Calculations with PET-MAD-S 1.6 in UPET 0.3.1 gave the bulk modulus and minimum optical phonon frequency of 11 crystals of space group P2/m, which are collected in this table.

| crystal | bulk modulus (GPa) | min. optical phonon at Γ (cm⁻¹) |
|---|---|---|
| TiTa2NbC4 | 245 | 98 |
| YScAl2N4 | 203 | 139 |
| VW2MoSi8 | 194 | 133 |
| NbW2MoSi8 | 186 | 137 |
| HfNbMo2 | 152 | 111 |
| Ti4Si3Ge | 129 | 63 |
| Hf4Si3Ge | 118 | -133 |
| CuAu3Sn4 | 81 | 37 |
| Na2LiBi3S6 | 63 | -153 |
| Ta2NbWSe8 | 54 | 48 |
| AlSbP2Br2 | 42 | -82 |

The highest minimum optical phonon frequency in the table, 139 cm⁻¹, was found for YScAl2N4. The lowest, -153 cm⁻¹, was found for Na2LiBi3S6. In most cases, a higher minimum optical phonon frequency went with a higher bulk modulus. One counterexample was NbW2MoSi8, whose minimum optical phonon frequency of 137 cm⁻¹ was higher than that of TiTa2NbC4, at 98 cm⁻¹. Its bulk modulus, 186 GPa, was nevertheless lower than the 245 GPa found for TiTa2NbC4. The 3 crystals that contain molybdenum had a mean minimum optical phonon frequency of 127 cm⁻¹, the others one of 2 cm⁻¹. The phonon frequencies below included negative values. By convention these represented imaginary frequencies, and they marked the structure as not stable in this form.